Calculated volume per atom, density of states near the Fermi level and Fermi velocity for crystals that contain silver

Calculated values of the volume per atom, density of states near the Fermi level and Fermi velocity for 13 crystals that contain silver are collected in the table. The calculations used rSCAN in VASP.

```
crystal   structure  volume per atom (Å³)  DOS within 0.2 eV of the Fermi level (states/eV per atom)  mean Fermi velocity (×10⁵ m/s)
LiAlAg2     Heusler                 15.53                                                       0.26                            12.7
MgCdAg2     Heusler                 18.29                                                       0.26                            14.2
InAg3    Cu3Au type                 18.32                                                       0.29                            13.0
HfAg         P4/nmm                 19.19                                                       0.51                             4.7
MgInAg2     Heusler                 18.70                                                       0.20                            14.4
LiInAg2     Heusler                 17.77                                                       0.27                            13.0
YAg       CsCl type                 23.84                                                       0.60                             6.0
MgZnAg2     Heusler                 16.51                                                       0.25                            13.9
LiGaAg2     Heusler                 15.63                                                       0.26                            12.7
Ag3Au    Cu3Au type                 17.27                                                       0.26                            11.1
Ag3Sb    Cu3Au type                 19.21                                                       0.28                            11.1
Al2CuAg       P-6m2                 14.86                                                       0.22                             9.2
MgScAg2     Heusler                 18.88                                                       0.63                             5.6
```

For the volume per atom, the extremes are YAg at 23.84 Å³ and Al2CuAg at 14.86 Å³. On the whole, the density of states near the Fermi level is higher where the volume per atom is larger. Compare MgInAg2 with LiAlAg2. The volume per atom of MgInAg2 is larger (18.70 Å³ against 15.53 Å³), while its density of states near the Fermi level is lower (0.20 states/eV per atom against 0.26 states/eV per atom). For LiAlAg2 15.53 Å³, LiGaAg2 15.63 Å³, LiInAg2 17.77 Å³, where a single element moves down its group, the volume per atom rises every time.